For 10 crystals of four elements, the formation energy and effective hole mass shown below come from calculations with PBE, run in CP2K 2026.2. Mean atomic mass comes straight from the formula rather than from the calculations.

\begin{tabular}{lrrr}
\hline
crystal & formation energy (eV/atom) & mean atomic mass (u) & hole mass (mₑ) \\
\hline
KScTi2O6 (P4/mmm) & -2.80 & 27.58 & 1.425 \\
CaZnCdS3 (P3m1) & -1.09 & 52.34 & 0.676 \\
Ba3Ti2PbO9 (Amm2) & -2.59 & 57.26 & 1.478 \\
Zr2Rh2BiSb (R3m) & -0.76 & 119.83 & 0.432 \\
Ba2NbAlO6 (P4/mmm) & -2.86 & 49.05 & 1.429 \\
La2FeBiO6 (R-3) & -2.17 & 63.86 & 0.910 \\
Ba3HfTi2O9 (Cmmm) & -3.20 & 55.35 & 1.184 \\
HfSi2GeO8 (Imm2) & -2.43 & 36.27 & 1.616 \\
Na2LiBr2Cl (P3m1) & -1.72 & 41.36 & 1.105 \\
HfTiPb2O6 (P4/mmm) & -2.43 & 73.68 & 0.437 \\
\hline
\end{tabular}

Looking at effective hole mass alone, HfSi2GeO8 leads with 1.616 mₑ, and Zr2Rh2BiSb trails with 0.432 mₑ. Where the mean atomic mass is higher, the effective hole mass is mostly smaller. The tendency has exceptions, among them Ba3Ti2PbO9 and Na2LiBr2Cl. Although the mean atomic mass of Ba3Ti2PbO9 is higher, at 57.26 u against 41.36 u, its effective hole mass is larger: 1.478 mₑ against 1.105 mₑ. Among the 7 crystals that contain oxygen, the mean effective hole mass is 1.211 mₑ. For all the others it is 0.738 mₑ.